This page collects 7 films with (11-20) faces together with their mean nearest-neighbour distance and surface energy, which we calculated with PET-MAD-S 1.6 using UPET.

\begin{tabular}{lrrrr}
\hline
crystal & crystal structure & film & mean nearest-neighbour distance (Å) & surface energy (J/m²) \\
\hline
MgZn3O4(11-20) & P3m1 & 6.6 Å & 1.899 & 1.251 \\
NaYF4(11-20) & R-3m & 7.9 Å & 2.196 & 0.630 \\
ZnAl4Pd(11-20) & R-3m & 6.2 Å & 2.516 & 1.341 \\
ZnSnSbAs(11-20) & R3m & 10.6 Å & 2.563 & 0.568 \\
SrCuAs(11-20) & P6\_3/mmc & 8.4 Å & 2.581 & 0.967 \\
CdPbSeS(11-20) & R3m & 10.4 Å & 2.615 & 0.311 \\
In3Sb2As(11-20) & P3m1 & 9.0 Å & 2.719 & 0.460 \\
\hline
\end{tabular}

The mean nearest-neighbour distance ranges from 1.899 Å for MgZn3O4(11-20) up to 2.719 Å for In3Sb2As(11-20). The surface energy and the mean nearest-neighbour distance broadly move in opposite directions here, with a higher surface energy typically paired with a smaller mean nearest-neighbour distance. The tendency does not hold for ZnAl4Pd(11-20) and MgZn3O4(11-20). Although the surface energy of ZnAl4Pd(11-20) is higher (1.341 J/m² against 1.251 J/m²), its mean nearest-neighbour distance is larger than that of MgZn3O4(11-20) (2.516 Å against 1.899 Å).